Calculated values of density, product of resistivity and mean free path and Drude plasma energy are given below for 11 crystals that contain titanium. All were obtained with PBEsol in VASP.

| crystal | structure | density (g/cm³) | resistivity × mean free path (×10⁻¹⁶ Ω m²) | Drude plasma energy (eV) |
|---|---|---|---|---|
| TiIn | Imma | 7.186 | 19.051 | 2.9 |
| Ti3TlC | Pm-3m | 8.015 | 15.756 | 2.7 |
| Ti3Ru2 | I4/mmm | 7.937 | 14.160 | 4.0 |
| ZrTi2O | Cmmm | 5.845 | 13.454 | 3.7 |
| ZrTiSi2 | P2/m | 5.117 | 13.101 | 4.6 |
| TiTaIr2 | P4/mmm | 16.867 | 10.234 | 5.3 |
| TiTaAl2 | Cmmm | 7.316 | 9.684 | 5.2 |
| Ti2Zn | I4/mmm | 5.742 | 9.678 | 3.9 |
| TiAlCoAg | Pmmm | 7.097 | 9.365 | 4.4 |
| TiMo3 | Cmmm | 9.072 | 6.735 | 6.7 |
| TiCo3 | Cu3Au type | 8.394 | 6.569 | 5.0 |

For TiMo3, a Drude plasma energy of 6.7 eV is obtained, the highest in the table. The lowest, 2.7 eV, is obtained for Ti3TlC. Crystals with a higher Drude plasma energy tend to have a smaller product of resistivity and mean free path, though not without exceptions. One departure from this is found for ZrTiSi2 compared with Ti2Zn. The Drude plasma energy is higher for ZrTiSi2 (4.6 eV against 3.9 eV), but the product of resistivity and mean free path is larger (13.101 ×10⁻¹⁶ Ω m² against 9.678 ×10⁻¹⁶ Ω m²).